We calculated the Poisson's ratio, elastic constant C44 and elastic constant C12 of 11 crystals that contain tantalum with SevenNet-l3i5, using SevenNet, and list them in the following table. The mean atomic mass is not a calculated result but follows from the chemical formula.

| crystal | structure | Poisson's ratio | mean atomic mass (u) | C44 (GPa) | C12 (GPa) |
|---|---|---|---|---|---|
| TiTaNbC3 | I4mm | 0.2507 | 59.63 | 134 | 229.7 |
| Ta2Al3Ni | P6_3/mmc | 0.2876 | 83.59 | 69 | 98.1 |
| Ta3Si | Pm-3n | 0.3046 | 142.73 | 75 | 122.0 |
| ScZrTaO6 | P4_2nm | 0.3063 | 45.90 | 83 | 171.6 |
| TaWC | P3m1 | 0.3421 | 125.60 | 94 | 153.4 |
| TaNbN | P3m1 | 0.3455 | 95.95 | 89 | 175.5 |
| TaVO4 | I-4m2 | 0.3574 | 49.31 | 35 | 148.3 |
| TaWGe | I4mm | 0.3787 | 145.81 | 96 | 193.8 |
| Ta3Nb3AlPt | R3 | 0.3872 | 130.45 | 57 | 157.7 |
| Ta6InSn | Pm-3 | 0.3916 | 164.90 | 26 | 122.1 |
| Ta3NbIr4 | I4/mmm | 0.3967 | 175.58 | 84 | 238.1 |

Ta3NbIr4 has the highest Poisson's ratio (0.3967) and TiTaNbC3 the lowest Poisson's ratio (0.2507). Crystals with a higher Poisson's ratio tend to have a higher mean atomic mass as well. The trend does not hold for TaVO4 and Ta3Si, among others: TaVO4 has the higher Poisson's ratio of the two (0.3574 against 0.3046) but a lower mean atomic mass (49.31 u against 142.73 u). The same kind of exception is seen for ScZrTaO6 relative to TiTaNbC3. The Poisson's ratio of ScZrTaO6 is higher at 0.3063 versus 0.2507, yet its mean atomic mass of 45.90 u is lower than the 59.63 u found for TiTaNbC3.